The table lists the band gaps of 15 crystals that contain fluorine, calculated with WC in Elk. Before these calculations, the structures had been relaxed using r2SCAN. No calculation is needed for the mean atomic mass, which is determined by the formula.

```
crystal	structure	mean atomic mass (u)	band gap (eV)
LaBiTe2F2	P3m1	107	0.92
AsF3	Fm-3m	33	2.38
CaF2	P-62m	26	6.98
NaF	rock salt	21	6.43
InF3	ReO3 type	43	3.77
SbF3	Fm-3m	45	3.52
LaTeF	P6_3mc	95	1.53
SrF2	P-62m	42	6.78
BiOF	P4/nmm	81	3.15
BiOF	R-3m	81	2.98
CsMgF3	cubic perovskite	43	6.82
BiTeF	P6_3mc	119	1.20
BaClF	P4/nmm	64	5.29
BaF2	P-62m	58	6.33
BiF3	Fm-3m	66	4.07
```

The mean atomic mass and the band gap tend to move in opposite directions across the table. BaClF and AsF3 run against this trend. The band gap of BaClF is larger (5.29 eV versus 2.38 eV), while its mean atomic mass is higher (64 u versus 33 u). The 3 crystals that contain tellurium have a mean band gap of 1.22 eV. For the remainder the mean is 4.88 eV.